Listed below are 13 crystals that contain aluminium with their minimum optical phonon frequency, volume per atom and Young's modulus, as calculated with PET-MAD-S 1.6 in UPET.

| crystal | structure | min. optical phonon at Γ (cm⁻¹) | volume per atom (Å³) | Young's modulus (GPa) |
|---|---|---|---|---|
| Th2Al | I4/mcm | 58.8 | 28.267 | 64.08 |
| Al3Ga2Sb2As3 | R3m | 39.7 | 25.332 | 87.60 |
| Al2In3As2P3 | R3m | 37.0 | 24.573 | 83.70 |
| AlGa5As4P2 | Pmm2 | 56.3 | 21.952 | 106.20 |
| Al3Ga4As4P3 | R3m | 38.1 | 21.765 | 107.33 |
| ZnAlAsS | R3m | 72.8 | 21.359 | 95.11 |
| AlIn2As2N | Imm2 | 51.3 | 21.273 | 94.01 |
| AlGa2AsP2 | P3m1 | 66.1 | 21.169 | 112.79 |
| AlB2Sb3P6 | P31m | 73.2 | 20.325 | 74.28 |
| ZrAlAu | Imma | 50.4 | 17.917 | 177.80 |
| AlWCN | P3m1 | 160.3 | 11.724 | 239.78 |
| YSc4AlN6 | P2/m | −51.4 | 11.431 | 345.07 |
| ScAlGaN3 | C2/c | 148.1 | 9.680 | 383.52 |

A higher Young's modulus mostly went together with a smaller volume per atom. The tendency did not hold for AlGa5As4P2 and AlB2Sb3P6. With a higher Young's modulus (106.20 GPa against 74.28 GPa), AlGa5As4P2 nevertheless had the larger volume per atom of the two (21.952 Å³ against 20.325 Å³). Th2Al showed the largest volume per atom in the table (28.267 Å³), while the smallest volume per atom, 9.680 Å³, was found for ScAlGaN3. A mean volume per atom of 13.527 Å³ was found for the 4 crystals that contain nitrogen, compared with 22.518 Å³ for the remainder. In the table of phonon frequencies, negative values stood for imaginary frequencies, which showed that the structure was not stable in this form.